Crystals of space group P4mm that contain oxygen: formation energy and band gap

The table lists formation energy and band gap for 15 crystals of space group P4mm that contain oxygen, calculated with PBE in SIESTA.

```
crystal,formation energy (eV/atom),band gap (eV)
IrBiO3,-0.6166,0.00
NiBiO3,-0.9347,0.00
ZrHfPb2O6,-2.5702,2.27
Ba3HfTi2O9,-3.3137,1.73
K2TaVO6,-2.5290,0.00
BiFeO3,-1.2286,0.22
CuBiO2,-0.6987,0.00
CuPO2,-0.3964,0.00
Ba2ZrTiO6,-3.3911,1.78
PbZrO3,-2.6098,2.24
ReMoO6,-1.7932,0.00
KLa2TaO6,-3.0308,2.01
CaZrO3,-3.3554,3.45
KTaAl2O6,-2.4019,0.19
SrYCuAgO5,-1.8073,0.00
```

For the subset of 4 crystals that contain zirconium, the average band gap is 2.44 eV. The complementary subset averages 0.38 eV. On the whole, formation energy decreases as band gap increases. Entries with a larger band gap mostly show a lower formation energy. The tendency does not hold for BiFeO3 compared with K2TaVO6. Although the band gap of BiFeO3 is larger (0.22 eV against 0.00 eV), its formation energy, −1.2286 eV/atom, is higher than the −2.5290 eV/atom of K2TaVO6.

Synthesizability is outside the scope of these calculations, and some of the crystals exist only on paper.